Crystals of space group I4/mmm: volume per atom and density

Below are 11 crystals of space group I4/mmm. For each one the table gives the volume per atom and density, as calculated with PBE+D3(BJ) in Quantum ESPRESSO 7.5.

```
crystal,volume per atom (Å³),density (g/cm³)
CaO2,12.2,3.283
SrO2,14.0,4.720
Sr2CaCu2Bi2O8,14.3,6.879
Sr2CdCu2Bi2O8,14.3,7.433
Zn3Pb2P2O2,16.4,7.914
BaO2,16.8,5.581
Ca2CuBr2O2,17.9,4.445
Bi2SeO2,18.4,9.538
MgSe2,20.8,4.840
SrSe2,28.4,4.782
LaI2,34.8,6.248
```

Knowing the density of a crystal in this set tells you little about its volume per atom. To get density, divide the mean atomic mass (in u) by the volume per atom (in Å³), then multiply by 1.6605 for g/cm³. The table spans volume per atom values from 12.2 Å³ for CaO2 up to 34.8 Å³ for LaI2. Consider the series CaO2 12.2 Å³, SrO2 14.0 Å³, BaO2 16.8 Å³, where one element moves down its group. Each step raises the volume per atom. On average, the volume per atom is 15.5 Å³ for the 8 crystals that contain oxygen, and 28.0 Å³ for the others.